Density and volume per atom of crystals that contain germanium

For 13 crystals that contain germanium, the density and volume per atom below were calculated with PBE in VASP. No calculation enters the mean atomic mass, which follows from the formula.

```json
[
  {"crystal": "Ge2N", "structure": "CdI2 type", "density (g/cm³)": 5.7, "mean atomic mass (u)": 53.1, "volume per atom (Å³)": 15.4},
  {"crystal": "PtGe", "structure": "Pmma", "density (g/cm³)": 13.6, "mean atomic mass (u)": 133.9, "volume per atom (Å³)": 16.3},
  {"crystal": "PtGe", "structure": "R3m", "density (g/cm³)": 13.3, "mean atomic mass (u)": 133.9, "volume per atom (Å³)": 16.7},
  {"crystal": "Ge4N", "structure": "P4mm", "density (g/cm³)": 5.5, "mean atomic mass (u)": 60.9, "volume per atom (Å³)": 18.3},
  {"crystal": "GeP4", "structure": "Im-3m", "density (g/cm³)": 3.5, "mean atomic mass (u)": 39.3, "volume per atom (Å³)": 18.9},
  {"crystal": "Ge3Se", "structure": "I4/mmm", "density (g/cm³)": 5.9, "mean atomic mass (u)": 74.2, "volume per atom (Å³)": 20.7},
  {"crystal": "GaGe2", "structure": "P4_2/nmc", "density (g/cm³)": 5.5, "mean atomic mass (u)": 71.7, "volume per atom (Å³)": 21.5},
  {"crystal": "Ge3Se2", "structure": "R-3m", "density (g/cm³)": 5.8, "mean atomic mass (u)": 75.2, "volume per atom (Å³)": 21.5},
  {"crystal": "Ga6GeTe", "structure": "R-3", "density (g/cm³)": 5.9, "mean atomic mass (u)": 77.3, "volume per atom (Å³)": 21.9},
  {"crystal": "GeSn4", "structure": "I4/m", "density (g/cm³)": 6.9, "mean atomic mass (u)": 109.5, "volume per atom (Å³)": 26.2},
  {"crystal": "GeSbTe3", "structure": "Pmmm", "density (g/cm³)": 6.2, "mean atomic mass (u)": 115.4, "volume per atom (Å³)": 30.9},
  {"crystal": "RbGe2", "structure": "I4_1/amd", "density (g/cm³)": 4.1, "mean atomic mass (u)": 76.9, "volume per atom (Å³)": 31.0},
  {"crystal": "GeBr4", "structure": "I-43m", "density (g/cm³)": 2.5, "mean atomic mass (u)": 78.4, "volume per atom (Å³)": 53.0}
]
```

Where the mean atomic mass is higher, the density is mostly higher as well. One exception: GeBr4 has a higher mean atomic mass than Ge2N (78.4 u against 53.1 u), while its density is lower (2.5 g/cm³ against 5.7 g/cm³). GeBr4 has heavier atoms than Ge2N but is still less dense. The cause is the larger room each atom of GeBr4 takes up, 53.0 Å³ compared with 15.4 Å³. PtGe (Pmma) has the highest density in the table (13.6 g/cm³), and GeBr4 has the lowest (2.5 g/cm³).